The values in the following table are formation energy and density for 13 crystals of space group P6_3/mmc, all computed with LAK in VASP.

| crystal | formation energy (eV/atom) | density (g/cm³) |
|---|---|---|
| KBeSb | -0.296 | 3.308 |
| Na2MgPb | -0.169 | 3.889 |
| V2PC | -0.735 | 5.349 |
| TiNb2AlC2 | -0.713 | 5.848 |
| TiAlMo2C2 | -0.495 | 6.497 |
| Nb2PC | -0.854 | 6.802 |
| ZrMoN2 | -0.927 | 7.881 |
| RuMoN2 | -0.009 | 9.059 |
| TiTa2AlC2 | -0.752 | 9.664 |
| HfAlPd2 | -0.710 | 9.961 |
| PtSb | -0.315 | 10.162 |
| TaMoN2 | -0.656 | 11.860 |
| Ta2PC | -0.765 | 12.193 |

Of all entries, Ta2PC shows the highest density (12.193 g/cm³) and KBeSb the lowest (3.308 g/cm³). In this table I see no clear relation between density and formation energy. The series V2PC 5.349 g/cm³, Nb2PC 6.802 g/cm³, Ta2PC 12.193 g/cm³ shows the density increasing with each step down the group. It should be kept in mind that calculations like these do not show which of the crystals can be made. Some have so far been described only on paper.